## Crystals of space group I422 that contain tellurium compared by formation energy and lattice parameter a

We report here the formation energy and lattice parameter a of 7 crystals of space group I422 that contain tellurium. Each value comes from an r2SCAN calculation run in VASP.

| crystal | formation energy (eV/atom) | a (Å) |
|---|---|---|
| KNaAl2Te4 | −0.89 | 8.4873 |
| LaGa3Te4 | −0.63 | 8.0820 |
| YIn3Te4 | −0.53 | 7.8938 |
| YGa3Te4 | −0.50 | 7.8963 |
| YAl3Te4 | −0.42 | 8.1692 |
| LuGa3Te4 | −0.40 | 7.8117 |
| GaIn3Te4 | −0.32 | 8.4684 |

The lattice parameter a ranges from 7.8117 Å for LuGa3Te4 to 8.4873 Å for KNaAl2Te4. No clear connection between the formation energy and the lattice parameter a can be seen in these data.